The table below lists the volume per atom and band gap of 11 crystals that contain selenium, as I calculated them with LDA in VASP 6.6.1. Band gaps calculated with LDA are usually smaller than measured ones. With LDA, I expect the volumes to be slightly too small and the densities accordingly slightly too high.

```
crystal,volume per atom (Å³),band gap (eV)
MgSe (rock salt),19.6,1.71
ZnSe (wurtzite),21.7,1.30
Al2SeS (R3m),22.4,1.13
Cs2Cd2Sb2SeS5 (Cm),27.9,1.08
Zn5CdSe3S3 (Cm),21.0,1.04
MgZnCd4Se3S3 (Pm),24.3,0.97
K2Pb2Se5 (C2/c),27.2,0.79
Mg5Te3Se2 (R-3m),22.9,0.38
Cd6TeSe2S3 (Cm),26.5,0.23
LaYSe2 (P4/mmm),24.8,0.00
GaInTeSe (P-6m2),28.5,0.00
```

A mean band gap of 0.20 eV is found for the 3 crystals that contain tellurium, against 1.00 eV for the remaining ones. Where the band gap is larger, the volume per atom tends to be smaller.

I note Cs2Cd2Sb2SeS5 and Mg5Te3Se2 as one departure from the rule. The band gap of Cs2Cd2Sb2SeS5 (1.08 eV) is larger than that of Mg5Te3Se2 (0.38 eV), and still its volume per atom, 27.9 Å³, is larger than 22.9 Å³. Al2SeS and Zn5CdSe3S3 also go against the tendency: Al2SeS has the larger band gap (1.13 eV against 1.04 eV), yet its volume per atom is larger than that of Zn5CdSe3S3 (22.4 Å³ against 21.0 Å³).